### Computed electron affinity and minimum direct gap in a set of films with (010) faces that contain oxygen

For 9 films with (010) faces that contain oxygen, the electron affinity and minimum direct gap were calculated with SCAN, using VASP. The results are given in the following table. The crystal structures had been relaxed beforehand with a different method, PBE.

```
crystal       crystal structure                    film  electron affinity (eV)  minimum direct gap (eV)
TiSiO4(010)                Cmmm                  15.9 Å                   6.636                     1.25
GeSnO4(010)                Cmmm                   6.6 Å                   6.517                     1.57
TiSnO4(010)                Cmmm                  10.1 Å                   5.570                     1.93
NbVO5(010)                   Cm                   9.3 Å                   5.078                     2.14
Si4SeO7(010)                  –  9 Å, Se at the surface                   4.929                     1.03
SiO2(010)                     –   9 Å, O at the surface                   4.814                     2.09
Si2N2O(010)              Cmc2_1                  11.1 Å                   3.407                     3.61
PbCO3(010)                 Pnma                  10.5 Å                   3.349                     3.79
NaAlO2(010)              Pna2_1                   3.5 Å                   2.527                     3.05
```

The largest minimum direct gap in the table is that of PbCO3(010), at 3.79 eV, and the smallest is that of Si4SeO7(010), at 1.03 eV. A larger electron affinity mostly goes together with a smaller minimum direct gap in this table. Against the tendency, GeSnO4(010) shows a larger electron affinity than Si4SeO7(010) (6.517 eV against 4.929 eV) together with a larger minimum direct gap (1.57 eV against 1.03 eV).